For 17 crystals of space group Amm2, the volume per atom and Young's modulus were calculated with SevenNet-l3i5, using SevenNet 0.13.0, and are collected in the following table.

| crystal | volume per atom (Å³) | Young's modulus (GPa) |
|---|---|---|
| TiAl4Cu | 15.20 | 67 |
| NiPd5Ge3 | 14.96 | 83 |
| BaTiSe3 | 26.62 | 40 |
| Cu4AgAu3Sn4 | 18.82 | 48 |
| Cu5AgSb2 | 16.09 | 47 |
| KZr2AlO6 | 18.86 | 64 |
| MgCdS2O8 | 12.53 | 63 |
| ScNbSi4 | 15.86 | 159 |
| TiAl4W | 15.37 | 123 |
| WMoSi3Ge | 14.12 | 243 |
| Cu4Au3PdSn4 | 18.41 | 51 |
| ZnCd2HgS4 | 24.81 | 45 |
| HfTiSi4 | 15.32 | 194 |
| HfCo3Ir3As4 | 14.53 | 119 |
| GdY5 | 32.94 | 37 |
| ZnCdHg2S4 | 25.03 | 43 |
| Zn3CdS2O2 | 17.94 | 58 |

The Young's modulus ranges from 37 GPa for GdY5 to 243 GPa for WMoSi3Ge. Where the Young's modulus is higher, the volume per atom is mostly smaller.

This does not hold for ScNbSi4 and MgCdS2O8. The Young's modulus of ScNbSi4 is higher (159 GPa against 63 GPa), but its volume per atom is larger, at 15.86 Å³ against 12.53 Å³. KZr2AlO6 and Cu5AgSb2 also depart from the tendency. Of the two, the higher Young's modulus belongs to KZr2AlO6 (64 GPa versus 47 GPa), whereas the volume per atom of KZr2AlO6, 18.86 Å³, is larger than the 16.09 Å³ of Cu5AgSb2. For the 3 crystals that contain silicon, the mean Young's modulus is 199 GPa. For the remaining ones, it is 63 GPa.